Below are the density, effective electron mass and band gap of 12 crystals of space group Cmcm. All values come from r2SCAN calculations run in the unnamed code.

| crystal | density (g/cm³) | electron mass (mₑ) | band gap (eV) |
|---|---|---|---|
| ZrAl2O5 | 4.19 | 1.45 | 5.3 |
| Na2MoO4 | 3.29 | 4.33 | 4.8 |
| CaSeO4 | 3.64 | 0.59 | 4.6 |
| SrBeO2 | 4.79 | 0.53 | 4.2 |
| TiAl2O5 | 3.72 | 2.57 | 3.5 |
| La2PbO4 | 7.26 | 0.65 | 3.2 |
| Te6Br2O11 | 5.59 | 0.92 | 3.0 |
| SrZnO2 | 5.58 | 0.33 | 2.7 |
| NiMoO4 | 4.84 | 2.37 | 2.1 |
| BiPSe4 | 4.94 | 0.72 | 0.6 |
| BiSbSe4 | 5.12 | 0.97 | 0.5 |
| Tl2PbO3 | 9.40 | 0.15 | 0.4 |

As a rule, the band gap falls as the density rises, although individual crystals deviate. One exception is La2PbO4 compared with BiPSe4. Its density of 7.26 g/cm³ exceeds the 4.94 g/cm³ of BiPSe4, while its band gap of 3.2 eV is larger than the 0.6 eV of BiPSe4. The comparison of ZrAl2O5 with CaSeO4 gives another exception. Although ZrAl2O5 has a higher density (4.19 g/cm³ versus 3.64 g/cm³), its band gap is larger: 5.3 eV against 4.6 eV for CaSeO4. At 5.3 eV, the band gap of ZrAl2O5 is the largest in the set. The band gap of Tl2PbO3, 0.4 eV, is the smallest.